### Table of crystals of space group R-3m with formation energy and elastic constant C11

The following table holds formation energy and elastic constant C11 of 15 crystals of space group R-3m, as computed with MACE-MPA-0 in MACE 0.3.16.

\begin{tabular}{lrr}
\hline
crystal & formation energy (eV/atom) & C11 (GPa) \\
\hline
Hf5CO4 & -2.177 & 390.71 \\
Th2Zn17 & -0.225 & 155.64 \\
InFeCo4NiSb & 0.084 & 292.47 \\
YSc2Ga2N5 & -1.094 & 331.71 \\
MgAl & 0.030 & 79.22 \\
NiCu2Pt & -0.032 & 296.65 \\
GeB4 & 0.287 & 302.27 \\
Co2Ni2Cu & 0.037 & 352.93 \\
CdPbSe2 & -0.525 & 74.41 \\
SrPbSe2 & -1.310 & 71.44 \\
MgCd2Ag4Sn & -0.079 & 89.32 \\
CsPd2O3 & -0.888 & 92.61 \\
ZrTi4N5 & -1.744 & 442.70 \\
FePd4 & -0.052 & 241.61 \\
RbKCd2O3 & -0.886 & 50.44 \\
\hline
\end{tabular}

Comparing the formation energy with the elastic constant C11 across the table reveals no clear pattern. The formation energy is highest for GeB4 (0.287 eV/atom) and lowest for Hf5CO4 (-2.177 eV/atom). Among these crystals, 3 contain oxygen. Their formation energy averages -1.317 eV/atom, while the rest average -0.385 eV/atom.